Table of crystals that contain silicon with volume per atom and effective electron mass

The table lists 8 crystals that contain silicon. For each crystal it gives the volume per atom and effective electron mass. All values were calculated with HSE06 in the unnamed code.

| crystal | structure | volume per atom (Å³) | electron mass (mₑ) |
|---|---|---|---|
| Cu2HgSiSe2S2 | Fmm2 | 21.136 | 0.17 |
| Zr3Mn3Ir3SiGe2 | Imm2 | 14.609 | 0.70 |
| CdCuAgSiS4 | I-4 | 20.873 | 0.22 |
| SiC | zinc blende | 10.282 | 0.28 |
| SiPb2O4 | I4/mmm | 13.233 | 0.33 |
| Cu2HgSiSeS3 | Cm | 20.297 | 0.19 |
| Zn3SiGe2P6 | C2 | 19.720 | 0.20 |
| SiO2 | C222_1 | 15.491 | 0.56 |

The volume per atom ranges from 10.282 Å³ to 21.136 Å³. The low end is SiC. The high end is Cu2HgSiSe2S2. The volume per atom mostly falls as the effective electron mass grows. A few crystals may break this pattern. An exception: Zr3Mn3Ir3SiGe2 has an effective electron mass of 0.70 mₑ, above the 0.28 mₑ of SiC. Its volume per atom, 14.609 Å³, is larger than the 10.282 Å³ of SiC. The 3 crystals that contain sulfur have a mean volume per atom of 20.769 Å³. The remaining crystals average 14.667 Å³.